A table of crystals that contain platinum with their density, shear modulus and Debye temperature

Here are 17 crystals that contain platinum. For each one the table gives the density, shear modulus and Debye temperature. These are calculated values, from PET-OMat-S runs in UPET 0.3.1.

```
crystal,density (g/cm³),shear modulus (GPa),elastic Debye temperature (K)
Li4Pt (Im-3m),3.77,15,243.22
PtSn3Se2S6 (R-3m),5.07,24,247.77
Pt2Sn3 (P6_3/mmc),11.09,27,184.66
YMgPt (P-62m),7.96,29,228.19
NiPtSn2 (P-3m1),10.66,42,249.18
Al6Co2NiPtRh2 (Imm2),7.92,45,340.91
PdPtSi (Pm),12.42,49,271.34
TiAgPt2 (P4/mmm),14.23,49,247.62
NiPd2Pt (Pmm2),13.49,55,278.16
Co2Pd5Pt (P4/mmm),12.16,67,320.39
MnNi4Pd2Pt (P4mm),11.20,74,365.49
Ca2VPtO6 (C2/m),6.12,75,515.64
CoNiPt2 (I-4m2),15.72,78,313.04
TiAl2CoPt2 (Amm2),10.71,81,376.60
MnFe4Ni3Pt2 (P4mm),11.33,88,399.81
Al5Co4Pt (P4/mmm),7.68,91,494.36
FeCoPt2 (Pmmm),15.99,131,388.82
```

Here Debye temperature and shear modulus mostly rise together. A higher Debye temperature usually comes with a higher shear modulus. Al6Co2NiPtRh2 is an exception. Its Debye temperature is higher than that of NiPd2Pt (340.91 K against 278.16 K). Yet its shear modulus is lower: 45 GPa against 55 GPa. The mean Debye temperature is 227.20 K for the 3 crystals that contain tin, and 341.69 K for the rest. Ca2VPtO6 has the highest Debye temperature in the table, at 515.64 K. Pt2Sn3 has the lowest Debye temperature, at 184.66 K.